## Computed band gaps: crystals of space group Pmm2

Using SIESTA with RPBE, we computed band gaps for 13 crystals of space group Pmm2. The values follow. These calculations use structures relaxed with PBEsol. Unlike the other columns, the mean atomic mass follows from the formula alone.

| crystal | band gap (eV) | mean atomic mass (u) |
|---|---|---|
| Zr3HfO8 | 4.1 | 48.35 |
| HfSnPb2O6 | 2.8 | 80.76 |
| ZrHf2SnO8 | 2.6 | 57.91 |
| ZrHfTi2O8 | 2.3 | 41.12 |
| ZrHf2SiO8 | 1.8 | 50.36 |
| ZrHf2GeO8 | 1.2 | 54.07 |
| YSc3Al2N6 | 0.5 | 30.15 |
| ZrHf2WSi4 | 0.0 | 93.05 |
| PtRhMo2 | 0.0 | 122.47 |
| ZrTa3Si4 | 0.0 | 93.30 |
| AgIrWMo | 0.0 | 144.97 |
| TaNb3AsP3 | 0.0 | 78.44 |
| CuIrWMo | 0.0 | 133.89 |

- Going down the group, the band gap changes direction: ZrHf2SiO8 1.8 eV, ZrHf2GeO8 1.2 eV, ZrHf2SnO8 2.6 eV.
- Crystals whose band gap is larger tend to have a lower mean atomic mass.
- Compared with YSc3Al2N6, HfSnPb2O6 has a larger band gap (2.8 eV, 0.5 eV) and still a higher mean atomic mass (80.76 u, 30.15 u).
- For the 6 entries that contain oxygen, the mean band gap comes to 2.5 eV, compared with 0.1 eV for the rest.